## Maximum gap near the Fermi level and maximum atomic spin moment of point defects in crystals that contain oxygen: calculated values

This table gathers maximum gap near the Fermi level and maximum atomic spin moment for 10 point defects in crystals that contain oxygen. All of them came from PBEsol calculations run in Quantum ESPRESSO 7.5. The calculations started from structures that had already been relaxed with PBE.

```
crystal    crystal structure                                                              defect  max. gap near the Fermi level (eV)  max. spin moment of an atom (μB)
LiAlW2O8                  P2                                   Al interstitial, cell of 25 atoms                                 1.8                             0.096
ScBO3                   R-3c                                          Ge-doped, cell of 40 atoms                                 2.4                             0.126
AlGaO3                   R32                                          Pb-doped, cell of 40 atoms                                 1.7                             0.130
Na5ReO6                 C2/m                          Na vacancy (site 3 of 3), cell of 35 atoms                                 2.2                             0.163
MgO                   I4/mmm  P-doped, +0.8% biaxial strain in the (001) plane, cell of 54 atoms                                 2.5                             0.316
NbBO4               I4_1/amd                                        Nb vacancy, cell of 35 atoms                                 1.7                             0.433
HfO2                I4_1/amd                                          Nb-doped, cell of 30 atoms                                 3.6                             0.435
YSc3O6                    R3                          Sc vacancy (site 3 of 3), cell of 39 atoms                                 3.8                             0.479
BaSrZr2O6              I-42m                                                             16.7% N                                 2.1                             0.624
TiVO3                    R-3                                          Mn-doped, cell of 40 atoms                                 0.2                             3.717
```

In this table, the maximum atomic spin moment and the maximum gap near the Fermi level showed no clear relation to each other.